Calculated substitution energy and distance to the site's neighbours for gallium-doped crystals

Below are the substitution energy and distance to the site's neighbours of 14 gallium-doped crystals, all computed with PET-OMat-S using UPET.

```
crystal   crystal structure                                                             defect  substitution energy (eV)  mean distance to neighbours (Å)
TiO2               I4_1/amd                                         Ga-doped, cell of 30 atoms                      5.08                             1.99
Zn2Al5                 C2/m                                         Ga-doped, cell of 35 atoms                      0.09                             2.86
SiGeN2O                  Cm                                         Ga-doped, cell of 30 atoms                      3.19                             1.89
Al5Cu2                  P-1                                         Ga-doped, cell of 35 atoms                      0.19                             2.76
HfSi2                  Cmcm                                         Ga-doped, cell of 30 atoms                      0.15                             2.74
Si7Ge                    Cm                                         Ga-doped, cell of 32 atoms                      0.43                             2.39
Sc2Ge2O7               C2/m                                         Ga-doped, cell of 33 atoms                      1.37                             1.85
W3MoSi8                C2/m                                         Ga-doped, cell of 36 atoms                      0.65                             2.66
TiAlCu2             Heusler                                         Ga-doped, cell of 32 atoms                      0.30                             2.62
AlMo3                 Pm-3n                                         Ga-doped, cell of 32 atoms                      0.24                             2.78
C                  I4_1/amd  Ga-doped, −1% biaxial strain in the (001) plane, cell of 32 atoms                      8.48                             1.81
SnSiO4              P-42_1m                                         Ga-doped, cell of 24 atoms                      0.65                             2.01
Ni3Si            Cu3Au type                                         Ga-doped, cell of 32 atoms                      0.59                             2.51
NiSi                   Pnma                                         Ga-doped, cell of 32 atoms                      0.24                             2.50
```

The substitution energy ranges from 0.09 eV for Ga-doped Zn2Al5 to 8.48 eV for Ga-doped C. Where the distance to the site's neighbours is larger, the substitution energy is usually lower. One exception is Ga-doped W3MoSi8 compared with Ga-doped NiSi: a larger distance to the site's neighbours (2.66 Å against 2.50 Å), but a higher substitution energy (0.65 eV against 0.24 eV). With 1.99 Å and 2.01 Å, Ga-doped TiO2 and Ga-doped SnSiO4 are close in distance to the site's neighbours, while their substitution energy is clearly apart (5.08 eV and 0.65 eV). All defects are neutral. Their energies refer to atoms exchanged with the pure elements.